Computed densities of states near the Fermi level across crystals that contain silicon

The table lists the densities of states near the Fermi level of 7 crystals that contain silicon, calculated with PW91 in FLEUR. Structures come from an earlier relaxation with PBE. The mean atomic mass column follows directly from each formula and was not calculated.

```
crystal   structure  mean atomic mass (u)  DOS within 0.2 eV of the Fermi level (states/eV per atom)
TiSi2          Fddd                 34.68                                                       0.37
TiSi           Pnma                 37.98                                                       0.31
NiSi2      fluorite                 38.29                                                       0.30
V3Si          Pm-3n                 45.23                                                       1.54
Pd4SiGe       P-6m2                 87.73                                                       0.51
SiPb          I-4m2                117.64                                                       0.49
LaAu2Si2     I4/mmm                117.80                                                       0.29
```

Values of density of states near the Fermi level range from 0.29 states/eV per atom for LaAu2Si2 to 1.54 states/eV per atom for V3Si. In this table the density of states near the Fermi level and the mean atomic mass show no clear relation.